## Calculated formation energy and isotopically pure lattice thermal conductivity at 300 K of crystals of space group I-42d

The formation energy and isotopically pure lattice thermal conductivity at 300 K in this table belong to 14 crystals of space group I-42d and result from calculations with PET-OMAD-S in UPET.

```
crystal  formation energy (eV/atom)  lattice thermal conductivity at 300 K, single isotopes (W/(m K))
MgZnS2                        -1.12                                                                13
GaAlP2                        -0.48                                                                39
MgCdTe2                       -0.60                                                                 5
CdZnS2                        -0.73                                                                12
ZnGeAs2                       -0.13                                                                17
InCuSe2                       -0.40                                                                 6
In2AsP                        -0.20                                                                32
MgCdS2                        -1.03                                                                 8
MgCdSe2                       -0.89                                                                 4
In2BiAs                       -0.06                                                                 3
In2SbAs                       -0.13                                                                10
ZnBeS2                        -0.96                                                                23
GaAgTe2                       -0.21                                                                 2
AgGaS2                        -0.52                                                                 2
```

Go down the group in MgCdS2 8 W/(m K), MgCdSe2 4 W/(m K), MgCdTe2 5 W/(m K), and the isotopically pure lattice thermal conductivity at 300 K changes direction along the way. In this table the formation energy does not follow the isotopically pure lattice thermal conductivity at 300 K in any clear way.